For 11 crystals of space group R3m, this entry gives minimum direct gaps as obtained from vdW-DF-cx calculations in SIESTA 5.4.2. All structures were first relaxed with PBEsol. Being fixed by the formula, the mean atomic mass is listed for reference and was not calculated.

```
crystal    mean atomic mass (u)  minimum direct gap (eV)
AlBN2                     16.45                    3.745
YSc3Al3N7                 28.77                    1.274
Y2Ni2BiSb                104.32                    1.006
SiC                       20.05                    2.915
Zn4CdSe5                  76.88                    1.024
CdPbSeS                  107.66                    0.986
CaSbCN                    46.96                    0.706
InAlN2                    42.45                    0.701
GaAlN2                    31.18                    2.696
Al2AsP                    39.96                    2.229
MgZn2CdS4                 49.46                    1.838
```

Crystals with a larger minimum direct gap tend to have a lower mean atomic mass. Against the trend, Y2Ni2BiSb combines a larger minimum direct gap than InAlN2 (1.006 eV versus 0.701 eV) with a higher mean atomic mass (104.32 u versus 42.45 u). A further exception is Zn4CdSe5: its minimum direct gap of 1.024 eV is larger than the 0.706 eV of CaSbCN, yet its mean atomic mass of 76.88 u is higher than that of CaSbCN (46.96 u). In this set the minimum direct gap is largest for AlBN2 (3.745 eV) and smallest for InAlN2 (0.701 eV).